## Calculated density and effective electron mass for crystals that contain oxygen

What follows is a table of 19 crystals that contain oxygen with their density and effective electron mass. None of the values is measured. All were calculated at the r2SCAN+D3(BJ) level using GPAW.

| crystal | structure | density (g/cm³) | electron mass (mₑ) |
|---|---|---|---|
| H2O | P4_2nm | 1.634 | 0.46 |
| In2O3 | R-3c | 7.285 | 0.19 |
| RuO4 | C2/c | 3.772 | 2.30 |
| SnO2 | P6_3mc | 6.521 | 0.28 |
| SeO2 | Aea2 | 3.840 | 1.31 |
| HgO | P3_221 | 11.160 | 2.00 |
| PtO2 | CdI2 type | 10.963 | 0.89 |
| SiO2 | Fd-3m | 1.943 | 0.60 |
| TiN2O6F2 | P-3m1 | 2.976 | 0.98 |
| Hg2TeO3 | Pma2 | 8.085 | 0.66 |
| GeO2 | Fd-3m | 2.759 | 0.33 |
| CdH2O2 | P-3m1 | 4.994 | 0.34 |
| ZnSnO2 | P4mm | 5.361 | 0.51 |
| SO2 | Aea2 | 2.057 | 2.47 |
| BiClO | P4/nmm | 7.744 | 0.36 |
| SnO2 | Fd-3m | 2.950 | 0.30 |
| SnO | Pmn2_1 | 5.776 | 0.35 |
| Ga2O3 | R-3c | 6.383 | 0.24 |
| CsBe2BO3F2 | R32 | 3.417 | 0.50 |

If we set the density against the effective electron mass, no clear pattern emerges for these crystals. HgO and PtO2 have nearly the same density, 11.160 g/cm³ and 10.963 g/cm³, yet their effective electron masses differ clearly: 2.00 mₑ against 0.89 mₑ.

The effective electron mass spans from 0.19 mₑ for In2O3 up to 2.47 mₑ for SO2. If we change only one element and move it down its group, the effective electron mass falls at each step: SiO2 0.60 mₑ, GeO2 0.33 mₑ, SnO2 (Fd-3m) 0.30 mₑ.